**Crystals that contain niobium: density of states near the Fermi level and volume per atom**

This table holds density of states near the Fermi level and volume per atom of 7 crystals that contain niobium. None of it is measured. I calculated everything with vdW-DF3-opt1 in Quantum ESPRESSO. The mean atomic mass is not a calculated result. It follows from the formula.

```
crystal,structure,mean atomic mass (u),DOS within 0.2 eV of the Fermi level (states/eV per atom),volume per atom (Å³)
Zr2Nb4C3,P-3m1,65.57,0.819,14.71
Ta2Nb4C3,P-3m1,85.51,0.329,13.84
Nb3In,P4/mmm,98.38,0.642,18.50
Nb5Mo3,P4/mmm,94.05,0.773,16.69
Ti2Nb4C3,P-3m1,55.93,0.858,13.50
TaNb2Ge6,C222,89.17,0.395,15.99
TaNbSi,Fmmm,100.65,0.639,16.02
```

The volume per atom is largest for Nb3In, with 18.50 Å³, and smallest for Ti2Nb4C3, with 13.50 Å³. Where the volume per atom is larger, the mean atomic mass is mostly higher as well. One exception: Zr2Nb4C3 has a larger volume per atom than Ta2Nb4C3, 14.71 Å³ against 13.84 Å³, but its mean atomic mass is lower, 65.57 u against 85.51 u.